Data set on crystals that contain arsenic, with lattice thermal conductivity at 300 K, effective hole mass and density

This entry records lattice thermal conductivity at 300 K, effective hole mass and density of 6 crystals that contain arsenic. The values were calculated with r2SCAN, using the unnamed code. Whether every crystal listed here can actually be made was not established by these calculations. Some are known only as calculated structures.

<table>
<tr><th>crystal</th><th>lattice thermal conductivity at 300 K (W/(m K))</th><th>hole mass (mₑ)</th><th>density (g/cm³)</th></tr>
<tr><td>Zn2GeSnAs4 (I-4)</td><td>16</td><td>0.081</td><td>5.40</td></tr>
<tr><td>AlGa2Sb2As (Imm2)</td><td>28</td><td>0.135</td><td>5.01</td></tr>
<tr><td>AlGaInAs3 (P3m1)</td><td>21</td><td>0.138</td><td>4.90</td></tr>
<tr><td>Al2In4As5P (P3m1)</td><td>19</td><td>0.175</td><td>4.88</td></tr>
<tr><td>Al7Sb6As (R3m)</td><td>37</td><td>0.223</td><td>4.14</td></tr>
<tr><td>Al5Sb2As3 (Imm2)</td><td>38</td><td>0.314</td><td>3.95</td></tr>
</table>

Sorted by density, the crystals stood in exactly the reverse order to that by effective hole mass, without exception.